### Results for crystals of three elements, density and mean nearest-neighbour distance

For 15 crystals of three elements, density and mean nearest-neighbour distance were computed with rev-vdW-DF2, using VASP 6.6.1, and are collected below. The mean atomic mass is not a calculated result but follows directly from the formula.

| crystal | structure | mean atomic mass (u) | density (g/cm³) | mean nearest-neighbour distance (Å) |
|---|---|---|---|---|
| HfTa3Si4 | Pm | 104.2 | 11.05 | 2.52 |
| TaVN2 | P-6 | 65.0 | 10.47 | 2.04 |
| Pb8Se7S | Amm2 | 140.2 | 8.00 | 3.03 |
| TiGaNi2 | Heusler | 58.7 | 7.79 | 2.53 |
| SnPbO2 | P2_1/m | 89.5 | 7.72 | 2.23 |
| ZnPb2F6 | Immm | 66.0 | 7.22 | 2.23 |
| NbRuSe4 | P-6m2 | 85.0 | 6.75 | 2.55 |
| CdSn3O4 | Cm | 66.6 | 6.69 | 2.16 |
| Y2Ge2Te5 | P-3m1 | 106.8 | 5.74 | 2.99 |
| Ga3In5Se8 | P3m1 | 88.4 | 5.26 | 2.61 |
| BiSb3S6 | R3m | 76.7 | 5.14 | 2.74 |
| Cd2PCl | P4mm | 72.8 | 5.00 | 2.64 |
| B2SbN3 | P3m1 | 30.9 | 4.62 | 1.77 |
| GaInS2 | I4/mcm | 62.2 | 4.47 | 2.47 |
| Si2Ge3C3 | P3m1 | 38.8 | 4.44 | 1.90 |

Crystals with a higher mean atomic mass tend to have a larger mean nearest-neighbour distance as well, though not in every case. Not every pair follows the tendency. The mean atomic mass of HfTa3Si4 is higher than that of BiSb3S6 (104.2 u versus 76.7 u), while its mean nearest-neighbour distance of 2.52 Å is smaller than the 2.74 Å of BiSb3S6. Looking down the mean nearest-neighbour distance column, the values run from 1.77 Å for B2SbN3 to 3.03 Å for Pb8Se7S.